For 10 crystals of space group P3m1, the table gives the band gap, volume per atom and density as calculated with r2SCAN in VASP. Unlike the other columns, the mean atomic mass follows directly from the formula.

| crystal | band gap (eV) | volume per atom (Å³) | density (g/cm³) | mean atomic mass (u) |
|---|---|---|---|---|
| Al2BN3 | 3.7 | 9.0 | 3.3 | 17.8 |
| MgBe2Te3 | 2.3 | 26.1 | 4.5 | 70.9 |
| GaIn2P3 | 0.9 | 23.9 | 4.5 | 65.4 |
| Ga3AsP2 | 1.6 | 21.1 | 4.5 | 57.7 |
| Ga4SbP3 | 0.0 | 22.3 | 4.6 | 61.7 |
| AlGa2As3 | 1.2 | 22.8 | 4.7 | 65.2 |
| SiSn2 | 0.0 | 29.9 | 4.9 | 88.5 |
| GeSn5 | 0.0 | 33.2 | 5.5 | 111.0 |
| Ga3Sb2N | 0.0 | 22.9 | 5.6 | 77.8 |
| Sn2C | 0.0 | 21.9 | 6.3 | 83.1 |

Crystals that contain tin (3 in the table) average 0.0 eV in band gap, the others 1.4 eV. Crystals with a larger band gap tend to have a lower density. One exception is AlGa2As3, whose band gap (1.2 eV) is larger than that of GaIn2P3 (0.9 eV) while its density (4.7 g/cm³) is higher than that of GaIn2P3 (4.5 g/cm³).